## Crystals of space group P1, band gap and mean nearest-neighbour distance from calculation

For 10 crystals of space group P1, band gap and mean nearest-neighbour distance were computed at the PBEsol level using the unnamed code and are summarized in the table. The mean atomic masses listed are formula-based values, not calculation results.

```
crystal     mean atomic mass (u)  band gap (eV)  mean nearest-neighbour distance (Å)
AlCd2AgTe4                108.76           0.20                               2.6785
Zn2HgTe3                  119.02           0.22                               2.6573
K4Se3S3                    48.95           0.85                               2.5861
Nb4As3P                    78.42           0.00                               2.5627
In4Te3S3                   93.83           0.88                               2.5431
Zn2HgSe3                   94.71           0.30                               2.4662
Zn2HgS3                    71.25           0.72                               2.3502
Si3GeSnC                   47.93           0.21                               2.0416
ScAlGa2O6                  30.74           3.05                               1.8561
ZrHf2Si3N8                 46.04           2.60                               1.8045
```

Crystals with a higher mean atomic mass tend to have a larger mean nearest-neighbour distance. Zn2HgSe3 deviates from this trend: its mean atomic mass (94.71 u) exceeds that of K4Se3S3 (48.95 u), yet its mean nearest-neighbour distance (2.4662 Å) is smaller than that of K4Se3S3 (2.5861 Å). The mean nearest-neighbour distance of AlCd2AgTe4, 2.6785 Å, is the maximum of the set. The minimum, 1.8045 Å, belongs to ZrHf2Si3N8.

Calculations of this type do not determine synthesisability. Several of the crystals considered may exist only on paper.